### Fermi velocity, minimum optical phonon frequency and maximum zone-centre phonon frequency without LO shift across crystals of three elements

The table lists Fermi velocity, minimum optical phonon frequency and maximum zone-centre phonon frequency without LO shift for 10 crystals of three elements. All values were calculated with PBE+D3(BJ) in CP2K.

```
crystal	structure	mean Fermi velocity (×10⁵ m/s)	min. optical phonon at Γ (cm⁻¹)	max. phonon at Γ, no LO shift (cm⁻¹)
ZnInAs	half-Heusler	8.2	107	136.2
Li2InSb	P4/mmm	10.5	72	294.2
Ag2HgGe	F-43m	8.6	66	115.3
Ag2HgBi	F-43m	8.1	57	82.8
Cd2SbCl	R3m	3.7	20	180.1
Hg2AsCl	P3m1	6.5	13	184.9
Zn2BiBr	R3m	3.9	-70	197.5
BaCaO2	R-3m	1.6	-180	533.3
ZnGeN2	P-6m2	3.3	-221	636.3
Ag2HN	R3m	2.1	-391	3103.4
```

The Fermi velocity of Li2InSb is the highest here, at 10.5 ×10⁵ m/s. That of BaCaO2 is the lowest, at 1.6 ×10⁵ m/s. Sort the rows by minimum optical phonon frequency, and the Fermi velocity mostly rises along with it. ZnInAs breaks the tendency. With 107 cm⁻¹, its minimum optical phonon frequency is higher than the 72 cm⁻¹ of Li2InSb. Its Fermi velocity of 8.2 ×10⁵ m/s is lower than the 10.5 ×10⁵ m/s of Li2InSb. Averaged over the 3 crystals that contain mercury, the Fermi velocity is 7.7 ×10⁵ m/s. Over all other crystals it is 4.8 ×10⁵ m/s. The table lists imaginary frequencies as negative numbers. A structure with such a mode is not stable as given.